# Bulk modulus, density, linear thermal expansion coefficient at 300 K and formation energy of crystals that contain scandium, calculated values

Here are the bulk modulus, density, linear thermal expansion coefficient at 300 K and formation energy of 14 crystals that contain scandium. None of these values is taken from experiment: each comes from my own PET-OMAD-S calculation in UPET. Whether all of these crystals can be made is not something these calculations show, and some exist only on paper.

| crystal | bulk modulus (GPa) | density (g/cm³) | linear thermal expansion at 300 K (×10⁻⁶/K) | formation energy (eV/atom) |
|---|---|---|---|---|
| Na3Sc2InS6 (C2/m) | 51.0 | 3.2 | 17.2 | -1.4842 |
| CaScGeH (P-6m2) | 56.1 | 3.5 | 2.5 | -0.5921 |
| ScAl3 (Cu3Au type) | 82.8 | 3.1 | 15.0 | -0.4688 |
| Sc4Se3S (Pm-3m) | 92.6 | 4.9 | 9.5 | -1.7651 |
| ScSi (Cmcm) | 102.7 | 3.4 | 9.3 | -0.9140 |
| Sc3Ag2Ir (P-3m1) | 112.7 | 8.3 | 12.3 | -0.5568 |
| ScAu2 (I4/mmm) | 128.8 | 13.6 | 12.5 | -0.8510 |
| Sc3TiRu4 (Im-3m) | 155.5 | 7.9 | 9.1 | -0.5629 |
| Y2ScGaN4 (R-3m) | 180.2 | 5.9 | 11.4 | -1.4392 |
| Sc2InN3 (I4/mmm) | 190.8 | 5.9 | 9.7 | -1.3036 |
| ScN (rock salt) | 191.7 | 4.4 | 7.9 | -2.1059 |
| ScGaInN3 (P3m1) | 194.0 | 6.8 | 10.8 | -0.6621 |
| ScAlN2 (P4/mmm) | 207.0 | 4.2 | 13.8 | -1.5667 |
| ScB3N4 (P-43m) | 266.2 | 3.6 | 5.2 | -0.7903 |

No clear tendency links the bulk modulus to the linear thermal expansion coefficient at 300 K among these crystals. The linear thermal expansion coefficient at 300 K is largest for Na3Sc2InS6, with 17.2 ×10⁻⁶/K, and smallest for CaScGeH, with 2.5 ×10⁻⁶/K.